The table lists the elastic constant C11, shear modulus and bulk modulus of 19 crystals that contain tungsten, as calculated with PBE in GPAW 26.7.0.

```
crystal           C11 (GPa)  shear modulus (GPa)  bulk modulus (GPa)
RuWGe2 (Heusler)        297                   39               202.8
TaNbW2 (P4/mmm)         341                   80               239.3
WMoSi2Ge2 (P4mm)        359                  157               188.8
WMo2 (I4/mmm)           477                  129               273.8
TaW2N3 (P-6m2)          633                  179               363.8
TiWC (P3m1)             450                  124               243.4
NbW (CsCl type)         375                   80               234.4
Rb2WCl6 (Fm-3m)          16                    5                10.6
TiTaW2 (P4/mmm)         309                   66               218.2
Cs2WCl6 (Fm-3m)          13                    4                 8.9
WO2 (rutile)            432                  153               290.8
WSe3 (ReO3 type)        170                   30                76.7
WSBr (F-43m)             94                   35                57.9
NbW2 (I4/mmm)           440                  115               255.9
K2WCl6 (Fm-3m)           18                    6                12.6
TaWMo2 (Heusler)        450                  116               256.1
Sr2MgWO6 (Fm-3m)        234                   82               130.8
AlWBi (I4mm)            228                   85               120.6
WMoSi4 (P4/nmm)         400                  183               211.6
```

The shear modulus ranges from 4 GPa for Cs2WCl6 to 183 GPa for WMoSi4. The elastic constant C11 mostly increases along with the shear modulus.

An exception is WMoSi2Ge2: its shear modulus is higher than that of NbW2 (157 GPa against 115 GPa), yet its elastic constant C11 is lower (359 GPa against 440 GPa). The mean shear modulus is 5 GPa for the 3 crystals that contain chlorine and 103 GPa for all others in the table.